Calculated densities of states at the Fermi level for 10 crystals of four elements. Method: WC. Code: SIESTA. Geometry came from an earlier relaxation with PBEsol, not with the method used here. Mean atomic mass was taken from the chemical formula. No calculation involved.

| crystal | structure | mean atomic mass (u) | DOS at the Fermi level (states/eV per atom) |
|---|---|---|---|
| FeMoBiP | P3m1 | 98 | 0.885 |
| La2MnCoPb2 | P-4m2 | 134 | 0.918 |
| Y2MnCoPb2 | P-4m2 | 118 | 0.722 |
| Ca2TiMnO6 | P4/mmm | 28 | 0.081 |
| FeMoAsP | P3m1 | 64 | 0.659 |
| TiWCN | P-3m1 | 64 | 0.705 |
| FeMoSbP | P3m1 | 76 | 0.886 |
| Ca2TiCrO6 | P4/mmm | 28 | 0.309 |
| Ca2TiMoO6 | P4/mmm | 32 | 0.235 |
| NiPtSiGe | Pmn2_1 | 89 | 0.280 |

Crystals with a higher density of states at the Fermi level mostly have a higher mean atomic mass too. Not without exceptions. TiWCN is an exception with respect to NiPtSiGe. Its density of states at the Fermi level is higher (0.705 states/eV per atom against 0.280 states/eV per atom), but its mean atomic mass is lower (64 u against 89 u).